The calculations used PBEsol as implemented in the unnamed plane-wave code. They were carried out for 9 crystals that contain manganese. The table gives the resulting Fermi velocity, mean nearest-neighbour distance and maximum atomic spin moment. The mean atomic mass depends only on the formula. It is not an output of the calculations.

```
crystal             mean Fermi velocity (×10⁵ m/s)  mean nearest-neighbour distance (Å)  mean atomic mass (u)  max. spin moment of an atom (μB)
MnO (P4_2/mmc)                                 2.5                                1.929                  35.5                              2.70
MnO (wurtzite)                                 1.7                                2.046                  35.5                              4.13
MnBe3 (Cu3Au type)                             3.2                                2.279                  20.5                              0.98
MnFeSeS (R3m)                                  3.1                                2.337                  55.5                              3.33
MnS (rock salt)                                5.8                                2.471                  43.5                              3.70
Mn2SeS (R-3m)                                  4.5                                2.500                  55.2                              3.71
CaMnAsBr (Pmm2)                                3.0                                2.680                  62.5                              4.26
NbMnTlCo (F-43m)                               1.9                                2.681                 102.8                              2.17
Ti3Mn (Cu3Au type)                             2.9                                2.780                  49.6                              2.19
```

Sorting the crystals by mean atomic mass does not put them in any clear order of maximum atomic spin moment. No crystal in the table exceeds the maximum atomic spin moment of CaMnAsBr, which is 4.26 μB. None falls below that of MnBe3, which is 0.98 μB.